For 11 crystals of four elements, the minimum direct gaps were computed with VASP 6.6.1 using HSEsol. The values are collected in the table below. Relaxation of the crystal structures had been carried out with r2SCAN before the present calculations. Strictly speaking, the mean atomic mass is not an outcome of the calculations but a consequence of the composition given by the formula.

| crystal | structure | minimum direct gap (eV) | mean atomic mass (u) |
|---|---|---|---|
| LiSiBO4 | I-4 | 9.00 | 15.69 |
| Ba2TiSnO6 | P4/mmm | 4.39 | 53.72 |
| SrZr2PbO6 | P4/mmm | 4.37 | 57.33 |
| ZrHf2GeO8 | Cmmm | 4.05 | 54.07 |
| Mg3Cd2Se2S3 | R3m | 2.77 | 55.19 |
| Al2Ga4As3P3 | P1 | 2.18 | 54.21 |
| LuMgCuAs2 | P3m1 | 1.93 | 82.53 |
| Li2BiSbO4 | Pmma | 1.47 | 51.08 |
| Zn5CdTe5S | P3m1 | 1.00 | 92.45 |
| Sc2GeTe2Se2 | I-4m2 | 0.94 | 82.24 |
| GeSn2Te2Se | P3m1 | 0.60 | 107.37 |

The table shows a general tendency for the minimum direct gap to decrease with increasing mean atomic mass, even if individual crystals depart from it. Counter to this trend, the mean atomic mass of SrZr2PbO6 (57.33 u) is higher than that of Li2BiSbO4 (51.08 u), and yet the minimum direct gap of SrZr2PbO6 (4.37 eV) is larger than that of Li2BiSbO4 (1.47 eV). No crystal in the table exceeds LiSiBO4 in minimum direct gap (9.00 eV), and none falls below GeSn2Te2Se (0.60 eV).